The layer spacing, work function, energy above the bulk and mean nearest-neighbour distance of 9 sheets that contain hafnium are given in the table below. None of these values is measured: each was calculated with rVV10 in the unnamed plane-wave code.

```
crystal,form,layer spacing (Å),work function (eV),energy above the bulk (J/m²),mean nearest-neighbour distance (Å)
HfTiSe4,2 layers,6.1577,5.460,0.4,2.62
Hf3TiTe8,2 layers,6.9534,4.972,0.4,2.87
HfSnTe2Se2,2 layers,6.6428,5.583,0.4,2.82
HfTi2Se6,2 layers,6.1479,5.432,0.4,2.61
ZrHfTe2Se2,2 layers,6.5849,5.105,0.4,2.78
Hf2Te3S,3 layers,6.9573,4.918,0.3,2.73
HfTaNb2S8,2 layers,5.9150,5.656,0.5,2.50
ZrHfV2Se8,2 layers,6.1575,5.605,0.4,2.59
Hf3TaSe6S2,2 layers,6.1665,5.109,0.4,2.62
```

Broadly speaking, the work function falls as the layer spacing rises, though there are some exceptions. One exception concerns HfSnTe2Se2 and HfTi2Se6. The layer spacing is larger for HfSnTe2Se2 (6.6428 Å) than for HfTi2Se6 (6.1479 Å), while the work function of HfSnTe2Se2, at 5.583 eV, is larger than that of HfTi2Se6, at 5.432 eV.

Looking at the work function, the two ends of the range are HfTaNb2S8 at 5.656 eV and Hf2Te3S at 4.918 eV. If the table is split into the 4 crystals that contain tellurium and the remainder, the mean work function is 5.145 eV for the first group and 5.452 eV for the second.